### Calculated distance to the site's neighbours and change in volume per atom for point defects in crystals that contain indium

This file covers 18 point defects in crystals that contain indium. Their distance to the site's neighbours and change in volume per atom are results of calculations with PBE in CP2K 2026.2, not measured values.

| crystal | crystal structure | defect | mean distance to neighbours (Å) | change in volume (%) |
|---|---|---|---|---|
| Ga3InP4 | R3m | 25% S | 2.4425 | 3.242 |
| Ga2InN3 | P-3m1 | Pb-doped, cell of 24 atoms | 2.4006 | 2.745 |
| InN | wurtzite | 25% C, −1.5% biaxial strain in the (0001) plane | 2.2197 | 1.952 |
| Ga3InN4 | P3m1 | 16.7% Ge | 2.0006 | 1.853 |
| CsIn2Ag2As3 | P-4m2 | 25% Sn, −0.75% biaxial strain in the (001) plane | 3.0636 | 1.606 |
| InSb | wurtzite | 5.56% Pb | 3.0147 | 1.218 |
| Al2GaIn2Sb5 | R3m | Ge-doped, cell of 30 atoms | 2.7964 | 0.757 |
| Sc3In | P6_3/mmc | 25% Pb | 3.2241 | 0.681 |
| AlIn2AsP2 | I-4m2 | Ge-doped, cell of 30 atoms | 2.6214 | 0.215 |
| GaInSbP | Pmm2 | 12.5% Hf | 2.6621 | 0.121 |
| AlIn3As4 | R3m | 6.25% Si | 2.5550 | -0.250 |
| In4Sb3As | Amm2 | 6.25% Cd | 2.8141 | -0.347 |
| AlInP2 | P3m1 | 25% Zn | 2.4194 | -0.454 |
| AlIn4As5 | R3m | 25% Cd | 2.6768 | -0.616 |
| AlInBiAs | R3m | 14.3% Se | 2.7067 | -1.108 |
| GaInAs2 | P-4m2 | Zn-doped, cell of 32 atoms | 2.4966 | -1.614 |
| AlGa2InP4 | P-4m2 | O-doped, cell of 32 atoms | 2.2802 | -1.619 |
| KIn2AgS4 | I-4 | 25% Cl | 2.9629 | -5.109 |

Ga3InP4 with 25% S shows the largest change in volume per atom in the set, 3.242 %, while KIn2AgS4 with 25% Cl shows the smallest, -5.109 %. Within the present data, the change in volume per atom gives little indication of the distance to the site's neighbours. The 3 crystals that contain nitrogen have a mean change in volume per atom of 2.183 %, compared with -0.218 % for the others.